We calculated the band gaps of 9 crystals of space group P3_221 that contain oxygen with HSE06@PBE. The runs were done in GPAW. The table below collects the results. Structural relaxation preceded these calculations and used PBEsol. We list the mean atomic mass for reference. It derives from the formula, not from the calculations.

```
crystal	mean atomic mass (u)	band gap (eV)
HfO2	70.16	6.033
AlAsO4	27.65	5.999
SnO2	50.24	3.281
CO2	14.67	8.557
AlPO4	20.33	7.614
AlBiO4	49.99	2.815
AlNO4	17.50	7.770
AlSbO4	35.46	4.511
SiO2	20.03	7.673
```

Crystals with a larger band gap tend to have a lower mean atomic mass. The trend is not strict. An exception appears for HfO2 and AlBiO4. Their band gaps are 6.033 eV and 2.815 eV, so the band gap of HfO2 is larger. Their mean atomic masses are 70.16 u and 49.99 u, so the mean atomic mass of HfO2 is higher. CO2 has the largest band gap in the table, at 8.557 eV. AlBiO4 has the smallest, at 2.815 eV. With band gaps of 6.033 eV and 5.999 eV, HfO2 and AlAsO4 are almost equal in band gap. Their mean atomic masses, 70.16 u and 27.65 u, are well apart. The band gap decreases monotonically in AlNO4 7.770 eV, AlPO4 7.614 eV, AlAsO4 5.999 eV, AlSbO4 4.511 eV, AlBiO4 2.815 eV, where one element goes down its group.